The following table gives the density, minimum direct gap and mean nearest-neighbour distance for 13 crystals that contain cadmium. Every entry is the result of a PW91 calculation performed with VASP 6.6.1.

```
crystal             structure  density (g/cm³)  minimum direct gap (eV)  mean nearest-neighbour distance (Å)
Cd2SnPb2Se5               R3m            7.115                     0.45                               2.9579
CsCdCl3      cubic perovskite            3.877                     2.12                               2.8807
CdTe              zinc blende            5.493                     0.57                               2.8669
RbCdCl3      cubic perovskite            3.434                     2.30                               2.8581
Cd2SnPb2S5                R3m            6.353                     0.70                               2.8465
KCdCl3       cubic perovskite            2.951                     2.40                               2.8449
ZnCdTe2                 P-4m2            5.485                     0.71                               2.7361
CdHgS2                  P-4m2            5.896                     0.20                               2.5768
MgCdTeS                  P3m1            4.130                     0.64                               2.5757
MgCdSeS                   R3m            3.902                     1.60                               2.5187
ZnCdSeS                   R3m            4.840                     1.03                               2.4384
Zn2CdHgS4                P3m1            5.103                     0.61                               2.4303
CdPtF6                    R-3            5.851                     2.04                               2.0071
```

No crystal in the table exceeds Cd2SnPb2Se5 in mean nearest-neighbour distance (2.9579 Å), and none falls below CdPtF6 (2.0071 Å). For these crystals, mean nearest-neighbour distance and minimum direct gap seem to vary independently of one another. Although the mean nearest-neighbour distance of CdTe (2.8669 Å) is close to that of KCdCl3 (2.8449 Å), their minimum direct gaps differ markedly, at 0.57 eV and 2.40 eV.